We have now calculated the elastic constant C12, elastic constant C33 and mean nearest-neighbour distance for 8 crystals of three elements, using SevenNet-l3i5 in SevenNet, and the results are collected in the table.

```json
[
  {"crystal": "RbBiO2", "structure": "R-3m", "C12 (GPa)": 45, "C33 (GPa)": 97.6, "mean nearest-neighbour distance (Å)": 2.5875},
  {"crystal": "RuBiO3", "structure": "R3c", "C12 (GPa)": 165, "C33 (GPa)": 124.9, "mean nearest-neighbour distance (Å)": 2.1292},
  {"crystal": "TaSiC2", "structure": "P-4m2", "C12 (GPa)": 116, "C33 (GPa)": 243.4, "mean nearest-neighbour distance (Å)": 1.9687},
  {"crystal": "LuYO3", "structure": "P3m1", "C12 (GPa)": 148, "C33 (GPa)": 169.3, "mean nearest-neighbour distance (Å)": 2.2514},
  {"crystal": "VSi2C3", "structure": "P3m1", "C12 (GPa)": 150, "C33 (GPa)": 315.5, "mean nearest-neighbour distance (Å)": 1.8821},
  {"crystal": "ZrGeO4", "structure": "P-42_1m", "C12 (GPa)": 154, "C33 (GPa)": 420.5, "mean nearest-neighbour distance (Å)": 1.9588},
  {"crystal": "Ti2TaAl3", "structure": "P4/mmm", "C12 (GPa)": 105, "C33 (GPa)": 154.9, "mean nearest-neighbour distance (Å)": 2.8420},
  {"crystal": "HfNbO4", "structure": "I4_1md", "C12 (GPa)": 53, "C33 (GPa)": 359.7, "mean nearest-neighbour distance (Å)": 2.0459}
]
```

Where the elastic constant C33 is higher, the mean nearest-neighbour distance is usually smaller. Compare LuYO3 with RuBiO3. The elastic constant C33 is higher for LuYO3 (169.3 GPa against 124.9 GPa), but the mean nearest-neighbour distance of LuYO3 is larger (2.2514 Å against 2.1292 Å). The mean nearest-neighbour distance ranges from 1.8821 Å for VSi2C3 up to 2.8420 Å for Ti2TaAl3.